### Transverse speed of sound and density for a set of crystals that contain gold

Below are the transverse speed of sound and density of 7 crystals that contain gold. The values are results of optB88-vdW calculations carried out with CP2K.

```
crystal            transverse speed of sound (km/s)  density (g/cm³)
AuSi (NiAs type)                               1.23            10.03
AuPt (P4/mmm)                                  1.30            19.32
Sc2AgAu (Heusler)                              2.04             8.34
Ti3AuC (Pm-3m)                                 3.60             8.04
CaCdAu2 (Heusler)                              1.30            10.56
AuSnAs (C2)                                    1.68             8.21
LiAu2 (CdI2 type)                              1.30            13.46
```

There is a tendency for the density to be lower in crystals whose transverse speed of sound is higher. AuPt has a higher transverse speed of sound than AuSi (1.30 km/s against 1.23 km/s), but its density is higher (19.32 g/cm³ against 10.03 g/cm³). The transverse speed of sound is highest for Ti3AuC (3.60 km/s) and lowest for AuSi (1.23 km/s).